# Results for films with (11-20) faces that contain phosphorus: mean nearest-neighbour distance and surface energy

This section reports mean nearest-neighbour distance and surface energy of 16 films with (11-20) faces that contain phosphorus, computed with SevenNet-l3i5 in SevenNet.

```
crystal	crystal structure	film	mean nearest-neighbour distance (Å)	surface energy (J/m²)
GaP(11-20)	wurtzite	7.7 Å	2.340	0.6
In3AsP2(11-20)	P3m1	8.4 Å	2.585	0.5
Ta2AsP(11-20)	P-6m2	8.4 Å	2.538	1.9
Al4AsP3(11-20)	R3m	3.9 Å	2.338	0.7
ZnSiAsP(11-20)	R3m	9.7 Å	2.341	0.3
In2AsP(11-20)	R3m	6.3 Å	2.602	0.5
In5As4P(11-20)	R3m	8.6 Å	2.641	0.4
Cd2PCl(11-20)	R3m	4.3 Å	2.477	0.2
GaInSbP(11-20)	R3m	4.2 Å	2.470	0.3
CrP(11-20)	NiAs type	9.1 Å	2.257	1.2
AlGaSbP(11-20)	R3m	6.2 Å	2.438	0.5
MoP(11-20)	WC type	14.6 Å	2.431	1.7
Ga2AsP(11-20)	P3m1	7.8 Å	2.369	0.6
NbP(11-20)	WC type	9.9 Å	2.517	2.1
BaAgP(11-20)	P6_3/mmc	6.6 Å	2.750	0.6
CaCd2P2(11-20)	P-3m1	6.4 Å	2.651	0.6
```

At the upper end of the mean nearest-neighbour distance range is BaAgP(11-20) with 2.750 Å. At the lower end is CrP(11-20) with 2.257 Å. No clear dependence of the mean nearest-neighbour distance on the surface energy can be read from the table.